Shear modulus and mean nearest-neighbour distance for a set of crystals of space group P-43m that contain tin

This table collects calculated shear modulus and mean nearest-neighbour distance for 11 crystals of space group P-43m that contain tin. The calculations were carried out in CP2K 2026.2 with LDA.

```
crystal,shear modulus (GPa),mean nearest-neighbour distance (Å)
SnC7,249.5,1.69
Si3SnC4,164.6,1.92
Si7Sn,57.8,2.37
Si3Ge4Sn,54.0,2.41
Sn5C3,52.6,2.28
Ge7Sn,47.7,2.46
Si5Sn3,47.1,2.44
SiGe4Sn3,41.9,2.49
Si3Sn5,38.3,2.60
Ge3Sn5,33.4,2.64
SiSn7,30.6,2.67
```

The data suggest that the shear modulus tends to decrease as the mean nearest-neighbour distance increases, even if not every crystal follows this. Si7Sn and Sn5C3 are a case where the tendency fails, since Si7Sn has the larger mean nearest-neighbour distance (2.37 Å compared with 2.28 Å) but a shear modulus that is higher (57.8 GPa compared with 52.6 GPa). Averaged over the 3 crystals that contain carbon, the shear modulus is 155.6 GPa, compared with 43.9 GPa for the rest.